### Comparison of maximum zone-centre phonon frequency without LO shift and minimum optical phonon frequency across crystals that contain gallium

The values of maximum zone-centre phonon frequency without LO shift and minimum optical phonon frequency shown here for 10 crystals that contain gallium come from MACE-MPA-0 calculations carried out in MACE 0.3.16. The mean atomic mass was worked out from the formula of each crystal, not from the calculations.

```
crystal            max. phonon at Γ, no LO shift (cm⁻¹)  mean atomic mass (u)  min. optical phonon at Γ (cm⁻¹)
MnGaNiPt (F-43m)                                    207                    95                           121.38
LiGa2Au (Heusler)                                   276                    86                            97.95
SrGa2 (P6/mmm)                                      186                    76                            85.54
ScGa3O6 (Cm)                                        697                    35                            79.01
Ga2BP3 (P3m1)                                       557                    41                            74.35
GaInAg2O4 (C2/m)                                    568                    58                            69.47
Al2Ga2SbN3 (Pm)                                     724                    45                            67.76
GaIn3S6 (R3)                                        317                    61                            57.56
NbGaGeC (P3m1)                                      439                    62                            29.51
KGa9Co2 (P6/mmm)                                    301                    65                            26.66
```

Al2Ga2SbN3 has the highest maximum zone-centre phonon frequency without LO shift in the table, at 724 cm⁻¹, while SrGa2 has the lowest maximum zone-centre phonon frequency without LO shift, at 186 cm⁻¹. Broadly speaking, crystals whose mean atomic mass is higher mostly have a lower maximum zone-centre phonon frequency without LO shift. Comparing MnGaNiPt and SrGa2 shows an exception. The mean atomic mass is higher for MnGaNiPt (95 u) than for SrGa2 (76 u). The maximum zone-centre phonon frequency without LO shift, however, is higher for MnGaNiPt (207 cm⁻¹) than for SrGa2 (186 cm⁻¹).